**Crystals that contain oxygen and their calculated band gaps**

For 7 crystals that contain oxygen, the band gaps were obtained from TM calculations in VASP and are collected in the following table. The values of the mean atomic mass follow from the formula of each crystal and are not computed quantities.

```
crystal            mean atomic mass (u)  band gap (eV)
PbO2 (Pa-3)                          80            0.0
IrWO4 (I4_1md)                       73            0.0
Si2N2O (Cmc2_1)                      20            5.1
Ba2ScSnO6 (Fm-3m)                    53            0.0
SrO (P6_3/mmc)                       52            2.3
CaO (rock salt)                      28            3.6
HfTiO4 (I4_1md)                      48            2.4
```

In most cases, the mean atomic mass is lower where the band gap is larger.